## Crystals of two elements and their densities of states near the Fermi level

For 14 crystals of two elements, we calculated the densities of states near the Fermi level with revPBE, running FLEUR. Here is what came out. The crystal structures were relaxed beforehand with r2SCAN. The mean atomic mass needs no calculation, since the formula fixes it.

| crystal | structure | DOS within 0.2 eV of the Fermi level (states/eV per atom) | mean atomic mass (u) |
|---|---|---|---|
| InAu | P-3m1 | 0.39 | 155.89 |
| HfSi | Cmmm | 0.47 | 103.29 |
| InPt3 | Cu3Au type | 0.77 | 175.01 |
| NbAs | P6_3/mmc | 0.60 | 83.91 |
| RuB2 | P6_3/mmc | 0.34 | 40.90 |
| Nb3Ga | Pm-3n | 1.53 | 87.11 |
| AgPt3 | Cu3Au type | 0.94 | 173.28 |
| TiSi | Cmmm | 0.58 | 37.98 |
| ReB2 | P6_3/mmc | 0.21 | 69.28 |
| NbN | P6_3/mmc | 0.64 | 53.46 |
| Pt3Sn | Cu3Au type | 0.30 | 175.99 |
| AlNi | CsCl type | 0.42 | 42.84 |
| NbGe2 | P6_222 | 0.43 | 79.39 |
| GaMo3 | Pm-3n | 0.45 | 89.39 |

As far as this table goes, the density of states near the Fermi level and the mean atomic mass look unrelated. If we take only the 4 crystals that contain niobium, their mean density of states near the Fermi level is 0.80 states/eV per atom, while the rest of the table averages 0.49 states/eV per atom. The density of states near the Fermi level is highest for Nb3Ga and lowest for ReB2, with values of 1.53 states/eV per atom and 0.21 states/eV per atom.